For 8 crystals that contain chromium, the table gives the density, mean nearest-neighbour distance and maximum atomic spin moment. These values come from calculations with PBEsol, carried out in GPAW. Unlike the other columns, the mean atomic mass needs no calculation beyond the chemical formula.

| crystal | mean atomic mass (u) | density (g/cm³) | mean nearest-neighbour distance (Å) | max. spin moment of an atom (μB) |
|---|---|---|---|---|
| Cr2FeS4 (spinel) | 41.15 | 4.170 | 2.2563 | 2.6 |
| Cr3Ag2TeSe4S2 (P3) | 73.28 | 6.688 | 2.3954 | 0.7 |
| CrO2 (fluorite) | 28.00 | 5.519 | 2.0172 | 2.1 |
| CrFe4SiB2 (I4/mcm) | 40.64 | 7.066 | 2.0926 | 1.3 |
| CrMoB4 (Immm) | 31.86 | 6.494 | 1.9268 | 1.4 |
| VCr2O6 (P4_2/mnm) | 27.88 | 4.872 | 1.8844 | 2.1 |
| Cr4AlCuS8 (F-43m) | 39.64 | 3.884 | 2.2931 | 2.7 |
| MnCr2S4 (C2/m) | 41.02 | 4.313 | 2.3457 | 3.6 |

There is an inverse tendency here: a larger maximum atomic spin moment usually comes with a lower density. One exception is CrFe4SiB2 compared with Cr3Ag2TeSe4S2. Although the maximum atomic spin moment of CrFe4SiB2 is larger, at 1.3 μB against 0.7 μB, its density of 7.066 g/cm³ is higher than the 6.688 g/cm³ of Cr3Ag2TeSe4S2. The maximum atomic spin moment spans from 0.7 μB for Cr3Ag2TeSe4S2 up to 3.6 μB for MnCr2S4. It should be said that such calculations cannot tell us whether each of these crystals can actually be made. Some are known only on paper.